## Crystals of space group Imm2: density and volume per atom

For 8 crystals of space group Imm2 I calculated the density and volume per atom with SevenNet-l3i5, running the calculations in SevenNet. The table lists the results. Unlike the other columns, the mean atomic mass needs no calculation beyond the formula.

\begin{tabular}{lrrr}
\hline
crystal & density (g/cm³) & mean atomic mass (u) & volume per atom (Å³) \\
\hline
CrPd3Rh5 & 11.279 & 98.42 & 14.5 \\
Al2Ga3Sb4P & 4.690 & 78.11 & 27.7 \\
Al3Ga2As5 & 4.161 & 59.50 & 23.7 \\
BaSrRu2O6 & 6.649 & 52.31 & 13.1 \\
ZrSi2Ge2C & 4.479 & 50.78 & 18.8 \\
LuYAl2O6 & 6.684 & 41.38 & 10.3 \\
YSc2AlInN5 & 5.416 & 39.07 & 12.0 \\
Si11Ge3 & 2.964 & 37.63 & 21.1 \\
\hline
\end{tabular}

Of all the crystals here, Al2Ga3Sb4P has the largest volume per atom (27.7 Å³) and LuYAl2O6 the smallest volume per atom (10.3 Å³). As a rule, the density is lower where the volume per atom is larger, though not in every case. Compare CrPd3Rh5 with YSc2AlInN5. With 14.5 Å³ against 12.0 Å³, CrPd3Rh5 has a larger volume per atom, yet its density of 11.279 g/cm³ is higher than the 5.416 g/cm³ of YSc2AlInN5. The heavier atoms of CrPd3Rh5 explain why it is denser than YSc2AlInN5 despite taking up more volume per atom. Their mean mass is 98.42 u, while that of YSc2AlInN5 is 39.07 u. Because density is mean atomic mass divided by volume per atom, this is the whole reason. Al2Ga3Sb4P is a further exception when compared with Si11Ge3. Its volume per atom of 27.7 Å³ is larger than the 21.1 Å³ of Si11Ge3, and still its density of 4.690 g/cm³ is higher than the 2.964 g/cm³ of Si11Ge3. Al2Ga3Sb4P is the denser of the two even though its volume per atom is larger. The reason is that its atoms are heavier on average, 78.11 u against 37.63 u for Si11Ge3, and density is the mean atomic mass divided by the volume per atom.